Table of lattice parameter a, minimum optical phonon frequency and elastic constant C44 for crystals of space group F-43m that contain oxygen

Calculated with MACE-MPA-0 in MACE, the lattice parameter a, minimum optical phonon frequency and elastic constant C44 of 7 crystals of space group F-43m that contain oxygen are set out below.

```
crystal	a (Å)	min. optical phonon at Γ (cm⁻¹)	C44 (GPa)
ZnAl4CdO8	8.32	152.2	110.8
Al4CdCuO8	8.33	128.3	97.8
BaSrTiNbO6	8.12	72.3	85.4
HfSiO4	8.25	31.5	25.9
BaSrHfTiO6	8.16	-45.2	96.0
SrNbCrPbO6	8.06	-122.0	81.2
LaNbAlPbO6	7.92	-142.2	49.7
```

Where the minimum optical phonon frequency is higher, the lattice parameter a is generally larger too. The tendency does not hold for ZnAl4CdO8 and Al4CdCuO8. Here the crystal with the higher minimum optical phonon frequency, ZnAl4CdO8 (152.2 cm⁻¹ against 128.3 cm⁻¹), has the smaller lattice parameter a (8.32 Å against 8.33 Å). For the 3 crystals that contain niobium, the minimum optical phonon frequency averages -64.0 cm⁻¹. The remaining entries average 66.7 cm⁻¹. Of the crystals listed, ZnAl4CdO8 has the highest minimum optical phonon frequency (152.2 cm⁻¹) and LaNbAlPbO6 the lowest minimum optical phonon frequency (-142.2 cm⁻¹). By convention, the phonon frequencies tabulated here are given as negative where they are imaginary. A structure with such a frequency is not stable in this form.